## Crystals of space group R-3m that contain carbon: lattice parameter a and density

Calculated values of lattice parameter a and density are reported here for 8 crystals of space group R-3m that contain carbon. All calculations used PBE as implemented in SIESTA. PBE usually gives volumes slightly larger than measured, and so densities slightly too low.

```
crystal,a (Å),density (g/cm³)
Zr5Al2C3,3.334,5.45
ZrNbC2,3.244,7.13
HfNbC2,3.225,10.31
Al2CS,3.218,3.29
Ta3Nb2C5,3.169,11.64
TiNbC2,3.125,6.35
Ti2CrWC4,3.023,8.05
V2CO,2.964,5.76
```

Within this set, density does not follow lattice parameter a in any clear way. Along the series TiNbC2 3.125 Å, ZrNbC2 3.244 Å, HfNbC2 3.225 Å, where one element moves down its group, the lattice parameter a does not change in one direction throughout.

Similar lattice parameter a does not imply similar density: HfNbC2 (3.225 Å, 10.31 g/cm³) and Al2CS (3.218 Å, 3.29 g/cm³) are an example. The largest lattice parameter a in the table belongs to Zr5Al2C3 (3.334 Å), the smallest to V2CO (2.964 Å).